# Results for point defects in crystals that contain carbon: distance to the site's neighbours and maximum gap near the Fermi level

For 11 point defects in crystals that contain carbon, distance to the site's neighbours and maximum gap near the Fermi level were calculated with r2SCAN in the unnamed code and are given in the table.

| crystal | crystal structure | defect | mean distance to neighbours (Å) | max. gap near the Fermi level (eV) |
|---|---|---|---|---|
| RbCOF3 | P2_1/c | K-doped, cell of 48 atoms | 3.1135 | 7.19 |
| KCaCO3F | P-6m2 | Na-doped, cell of 28 atoms | 2.7621 | 5.00 |
| SiC | zinc blende | 12.5% Br | 2.3841 | 1.42 |
| Sc4C3 | I-43d | Cd-doped, cell of 28 atoms | 2.3293 | 0.68 |
| Hf2CN4 | P-3m1 | Sn-doped, cell of 28 atoms | 2.0836 | 2.06 |
| In2CS | P3m1 | Ti-doped, +1% biaxial strain in the (0001) plane, cell of 36 atoms | 1.9406 | 0.23 |
| TiSiC2 | Cm | N-doped, cell of 40 atoms | 1.9332 | 1.24 |
| SiC2 | P3m1 | 2.78% Ga | 1.8308 | 0.30 |
| CdCN2 | R-3m | Al-doped, cell of 64 atoms | 1.7107 | 2.26 |
| LiC2O2 | C2/m | Si-doped, cell of 50 atoms | 1.5536 | 1.93 |
| Na2CO3 | C2/m | 12.5% B | 1.3544 | 4.48 |

The largest distance to the site's neighbours was found for K-doped RbCOF3, at 3.1135 Å. The smallest distance to the site's neighbours was that of Na2CO3 with 12.5% B, at 1.3544 Å. The distance to the site's neighbours and the maximum gap near the Fermi level did not follow each other in any clear way here.